For 8 crystals that contain nitrogen we have calculated the minimum direct gaps with revPBE, using GPAW, and the results are collected in the following table. A word on the structures: they were relaxed with r2SCAN before the calculations reported here. The mean atomic mass needs no calculation of this kind, since the formula determines it.

| crystal | mean atomic mass (u) | minimum direct gap (eV) |
|---|---|---|
| Al2BN3 (P3m1) | 17.8 | 4.545 |
| B3P2N (Imm2) | 18.1 | 1.157 |
| Sc2BN3 (P3m1) | 23.8 | 2.137 |
| Y3Sc4N7 (Cm) | 38.9 | 0.762 |
| In2BN3 (P3m1) | 47.1 | 0.250 |
| AlIn2N3 (Imm2) | 49.8 | 0.667 |
| Sn3N4 (P6_3/m) | 58.9 | 0.185 |
| TaCuN2 (R-3m) | 68.1 | 0.858 |

As a broad tendency, the crystals with the higher mean atomic mass are those with the smaller minimum direct gap, but the tendency admits exceptions. One departure from the rule is found in TaCuN2, whose mean atomic mass of 68.1 u is higher than the 47.1 u of In2BN3, while its minimum direct gap of 0.858 eV is larger than the 0.250 eV of In2BN3.